The estimated Vickers hardness and longitudinal speed of sound of crystals that contain tin, as calculated

Here are 12 crystals that contain tin with their estimated Vickers hardness and longitudinal speed of sound, calculated with r2SCAN using the unnamed code.

| crystal | structure | estimated Vickers hardness (GPa) | longitudinal speed of sound (km/s) |
|---|---|---|---|
| SnC7 | P-43m | 30.6 | 10.251 |
| Ge2SnN4 | P2_1/m | 9.2 | 6.747 |
| Ge2SnN4 | I-42d | 12.1 | 6.646 |
| Si7Ge8Sn | F-43m | 8.9 | 6.125 |
| Si2GeSn | P31m | 7.6 | 5.735 |
| SiGe2Sn | Cm | 7.3 | 5.197 |
| SiSn | zinc blende | 6.3 | 5.164 |
| SiSn | Imm2 | 6.1 | 5.087 |
| SiGe4Sn3 | P-43m | 6.2 | 4.672 |
| Ge5Sn3 | P-43m | 5.8 | 4.457 |
| GeSn | wurtzite | 5.5 | 4.319 |
| SiSn5 | P-3m1 | 4.3 | 4.026 |

In terms of longitudinal speed of sound, the range runs from 4.026 km/s for SiSn5 up to 10.251 km/s for SnC7. Where the longitudinal speed of sound is higher, the estimated Vickers hardness tends to be higher too. Against this, Ge2SnN4 (P2_1/m) has a higher longitudinal speed of sound than Ge2SnN4 (I-42d) (6.747 km/s against 6.646 km/s), while its estimated Vickers hardness is lower: 9.2 GPa against 12.1 GPa.